# Crystals of the CsCl type: lattice parameter a, net spin moment per atom, degree of spin polarisation near the Fermi level and formation energy

The table lists the lattice parameter a, net spin moment per atom, degree of spin polarisation near the Fermi level and formation energy of 6 crystals of the CsCl type, calculated with PBEsol in the unnamed code.

```
crystal  a (Å)  net moment per atom (μB)  degree of spin polarisation (%)  formation energy (eV/atom)
TiAu      3.22                       0.4                               24                       -0.35
VRh       3.00                       0.8                               50                       -0.16
CoW       2.97                       0.8                               38                        0.31
FeNi      2.81                       1.7                               82                        0.11
MnAg      3.16                       2.0                               49                        0.42
ThGd      3.93                       3.6                               19                        0.16
```

Of all entries, ThGd has the largest lattice parameter a (3.93 Å) and FeNi the smallest (2.81 Å). A higher degree of spin polarisation near the Fermi level tends to go with a smaller lattice parameter a. Exceptions exist. For VRh, the degree of spin polarisation near the Fermi level is 50 % and the lattice parameter a 3.00 Å, for CoW they are 38 % and 2.97 Å, so the degree of spin polarisation near the Fermi level of VRh is higher while its lattice parameter a is larger.